Calculations with SCAN in VASP supplied the band gaps shown here for 8 crystals of space group Cm that contain sulfur. Before the calculations, each structure was relaxed with PBE. Values of mean atomic mass follow from the formula alone.

| crystal | band gap (eV) | mean atomic mass (u) |
|---|---|---|
| Si4SN4O | 5.15 | 21.6 |
| Si2Ge2SN4O | 3.79 | 30.6 |
| SiGeSN2 | 3.29 | 32.2 |
| Ge4SN4O | 2.68 | 39.5 |
| Zr4SN4O | 2.38 | 46.9 |
| Hf4SN4O | 3.37 | 81.8 |
| Mg2Cd3Te4S | 1.47 | 92.8 |
| Mg2Hg3Te4S | 0.30 | 119.3 |

Values of band gap range from 0.30 eV for Mg2Hg3Te4S up to 5.15 eV for Si4SN4O. In general, a larger band gap goes with a lower mean atomic mass in this table.

For Hf4SN4O (band gap 3.37 eV, mean atomic mass 81.8 u) and Ge4SN4O (band gap 2.68 eV, mean atomic mass 39.5 u), the tendency fails: the larger band gap belongs to Hf4SN4O, yet its mean atomic mass is higher. Crystals that contain silicon, 3 in all, reach a mean band gap of 4.08 eV. The remaining ones come to 2.04 eV.